**Table of density, mean nearest-neighbour distance and formation energy for crystals that contain tantalum**

For 9 crystals that contain tantalum, density, mean nearest-neighbour distance and formation energy were computed with PET-MAD-S 1.6, using UPET, and are collected below. The mean atomic mass is not a calculated result but follows directly from the formula.

| crystal | structure | mean atomic mass (u) | density (g/cm³) | mean nearest-neighbour distance (Å) | formation energy (eV/atom) |
|---|---|---|---|---|---|
| TaMo2N3 | P-6m2 | 69 | 11.2 | 2.1898 | -0.702 |
| TaZn2BAs4 | I-4 | 78 | 6.3 | 2.2459 | -0.026 |
| Ta3AlC2 | P6_3/mmc | 99 | 12.5 | 2.2977 | -0.670 |
| Ta2Nb2P3N | C2 | 82 | 9.3 | 2.4334 | -0.912 |
| LuTa2AlSe8 | Cm | 100 | 6.3 | 2.4439 | -0.919 |
| Ta2Se5 | P2/m | 108 | 6.3 | 2.4474 | -0.514 |
| ScTaPb2S6 | Fm-3m | 83 | 5.9 | 2.6190 | -1.012 |
| HfTaV4 | R-3m | 94 | 10.0 | 2.6620 | -0.029 |
| HfTaW2Mo2 | Imm2 | 153 | 14.6 | 2.7823 | -0.087 |

Set side by side, mean nearest-neighbour distance and mean atomic mass mostly move in the same direction, a larger mean nearest-neighbour distance going with a higher mean atomic mass. Not every pair follows the tendency. The mean nearest-neighbour distance of ScTaPb2S6 is larger than that of Ta3AlC2 (2.6190 Å versus 2.2977 Å), while its mean atomic mass of 83 u is lower than the 99 u of Ta3AlC2. A further pair goes against the trend as well. Compared with LuTa2AlSe8, HfTaV4 has the larger mean nearest-neighbour distance, 2.6620 Å against 2.4439 Å, but its mean atomic mass, at 94 u, is lower than the 100 u of LuTa2AlSe8. The largest mean nearest-neighbour distance in the table belongs to HfTaW2Mo2 (2.7823 Å), the smallest mean nearest-neighbour distance to TaMo2N3 (2.1898 Å).